Calculations with r2SCAN in VASP supplied the density of states near the Fermi level and mean nearest-neighbour distance shown for the 12 films that contain carbon in this table.

| crystal | crystal structure | film | DOS within 0.2 eV of the Fermi level (states/eV per atom) | mean nearest-neighbour distance (Å) |
|---|---|---|---|---|
| Y2C(11-20) | R-3m | 8.9 Å | 0.958 | 2.341 |
| Nb2CS(11-20) | P6_3/mmc | 6.5 Å | 0.619 | 2.235 |
| HfNb2MoC4(010) | C2/m | 4.7 Å | 0.548 | 2.127 |
| Nb3CN2(010) | Amm2 | 9.1 Å | 0.542 | 2.049 |
| Hf4CN(010) | Cmmm | 15.1 Å | 0.540 | 2.225 |
| HfNbC2(11-20) | P-6m2 | 8.0 Å | 0.459 | 2.168 |
| TiNbC2(11-20) | R-3m | 9.3 Å | 0.352 | 2.118 |
| TiTa2C3(001) | Immm | 9.3 Å | 0.322 | 2.155 |
| Zr2TaC2N(001) | I4/mmm | 6.8 Å | 0.295 | 2.198 |
| ZrTiCN(110) | P4/mmm | 6.7 Å | 0.288 | 2.157 |
| ZrC(001) | rock salt | 14.0 Å | 0.147 | 2.309 |
| TiC(001) | rock salt | 12.9 Å | 0.119 | 2.126 |

At 2.341 Å, the mean nearest-neighbour distance of Y2C(11-20) is the largest listed, whereas that of Nb3CN2(010), at 2.049 Å, is the smallest. Plotted against each other, the mean nearest-neighbour distance and the density of states near the Fermi level of these crystals scatter without a clear trend.